### Surface energy and mean nearest-neighbour distance of films with (100) faces from calculation

The following table gives the surface energy and mean nearest-neighbour distance for 7 films with (100) faces. These values come from PBE calculations carried out in Quantum ESPRESSO.

| crystal | crystal structure | film | surface energy (J/m²) | mean nearest-neighbour distance (Å) |
|---|---|---|---|---|
| FeCoPd(100) | I4mm | 5.8 Å | 1.623 | 2.445 |
| Hf2SiPb(100) | Pmn2_1 | 5.9 Å | 1.198 | 2.769 |
| SrTiO3(100) | I4/mcm | 8.3 Å | 0.949 | 2.011 |
| AlIn4P5(100) | I-4 | 4.6 Å | 0.899 | 2.462 |
| InCu3O2(100) | P2 | 13.7 Å | 0.411 | 1.923 |
| Ga3In2As3N2(100) | Imm2 | 3.9 Å | 0.380 | 2.230 |
| TaNbTe8(100) | P422 | 19.9 Å | 0.089 | 2.902 |

The mean nearest-neighbour distance and the surface energy show no clear relation in this set. The mean nearest-neighbour distance spans from 1.923 Å for InCu3O2(100) to 2.902 Å for TaNbTe8(100). FeCoPd(100) and AlIn4P5(100) are close in mean nearest-neighbour distance (2.445 Å versus 2.462 Å) but differ clearly in surface energy (1.623 J/m² versus 0.899 J/m²).